**Calculated minimum optical phonon frequency, density, volume per atom and maximum zone-centre phonon frequency without LO shift for elemental crystals**

The table below lists 16 elemental crystals. For each crystal it gives the minimum optical phonon frequency, density, volume per atom and maximum zone-centre phonon frequency without LO shift. All values were calculated with PET-OMat-S in UPET 0.3.1.

```
crystal  structure  min. optical phonon at Γ (cm⁻¹)  density (g/cm³)  volume per atom (Å³)  max. phonon at Γ, no LO shift (cm⁻¹)
W              hcp                            10.92           18.421                  16.6                                   198
Ta          P6/mmm                          -102.74           16.107                  18.7                                   145
Ta             hcp                           -68.20           16.011                  18.8                                   181
Mo          P6/mmm                          -199.46            9.928                  16.0                                   196
Cu        P6_3/mmc                            75.86            8.947                  11.8                                   246
Nb          P6/mmm                          -169.47            8.246                  18.7                                   188
Sb        I4_1/amd                            70.19            6.861                  29.5                                    77
In        I4_1/amd                           -29.95            6.672                  28.6                                   105
Ge        I4_1/amd                            91.56            6.234                  19.3                                   161
Ge             hcp                            95.26            6.225                  19.4                                   111
Ga            Cmce                            63.19            5.717                  20.3                                   222
Ge            C2/m                            57.22            4.825                  25.0                                   290
Si        I4_1/amd                           120.97            3.047                  15.3                                   314
Al        P6_3/mmc                            85.91            2.724                  16.4                                   302
Si            Cmcm                            57.66            2.119                  22.0                                   510
Mg             hcp                           130.91            1.780                  22.7                                   245
```

There is a tendency in the table. Crystals with a higher minimum optical phonon frequency generally show a lower density. It holds for most crystals, but not necessarily for all. Be careful with this trend. For Ge (I4_1/amd), the minimum optical phonon frequency is 91.56 cm⁻¹ and the density is 6.234 g/cm³. For Si (Cmcm), the minimum optical phonon frequency is 57.66 cm⁻¹ and the density is 2.119 g/cm³. Here the higher minimum optical phonon frequency comes with a density that is higher. Here is one more case that does not follow the tendency. It concerns W and Nb. W has a higher minimum optical phonon frequency than Nb (10.92 cm⁻¹ and -169.47 cm⁻¹). But W has a higher density (18.421 g/cm³ and 8.246 g/cm³). The minimum optical phonon frequency is highest for Mg. Its value is 130.91 cm⁻¹. The minimum optical phonon frequency is lowest for Mo. Its value is -199.46 cm⁻¹. A phonon frequency can come out imaginary. In this table such a frequency is shown with a minus sign. So a negative entry means that this form of the structure is not stable.